Computed band gap and mean nearest-neighbour distance for sheets that contain oxygen

Here are band gap and mean nearest-neighbour distance of 12 sheets that contain oxygen. Every number comes from a PBE calculation in VASP.

| crystal | band gap (eV) | mean nearest-neighbour distance (Å) |
|---|---|---|
| CuGeO2 | 0.000 | 1.977 |
| Sr2CuI2O2 | 0.000 | 2.589 |
| SrSnO2 | 0.281 | 2.347 |
| Sr3SnO4 | 0.669 | 2.322 |
| ZnO | 0.672 | 2.020 |
| Ba3SnO4 | 0.764 | 2.379 |
| Pb4S3O | 0.909 | 2.612 |
| Pb2SO | 1.287 | 2.623 |
| W2Se3O | 1.324 | 2.309 |
| CdPbO2 | 1.509 | 2.262 |
| SrSn3Pb2O6 | 1.780 | 2.295 |
| Cu2SO4 | 2.112 | 1.601 |

Sorted by band gap, the mean nearest-neighbour distance values are scattered without a clear pattern. Mean band gap: 1.436 eV for the 3 crystals that contain sulfur, 0.778 eV for the remaining ones.